For 8 crystals of space group Cc, we calculated the mean nearest-neighbour distance, density and minimum direct gap with PBEsol in VASP, and the results are gathered in the table below. The mean atomic mass is simply worked out from the formula, so it is not a result of the calculations.

```
crystal	mean nearest-neighbour distance (Å)	mean atomic mass (u)	density (g/cm³)	minimum direct gap (eV)
SiO2	1.616	20	2.1	5.6
VPO5	1.554	23	3.3	1.7
Li2GeS3	2.256	30	2.5	2.5
GeO2	1.746	35	3.6	3.5
SnO2	1.947	50	3.8	2.2
BaSeO	2.136	77	5.3	1.5
ScSbSe3	2.716	81	5.1	0.9
InSbSe3	2.615	95	5.7	1.0
```

Crystals with a higher density mostly have a smaller minimum direct gap, although this is a tendency rather than a strict rule. An exception appears with GeO2 and VPO5. The minimum direct gap of GeO2 is larger (3.5 eV, against 1.7 eV for VPO5), even though GeO2 has the higher density (3.6 g/cm³, against 3.3 g/cm³). For SiO2 5.6 eV, GeO2 3.5 eV, SnO2 2.2 eV, which differ only in one element from the same group, the minimum direct gap decreases from each crystal to the next.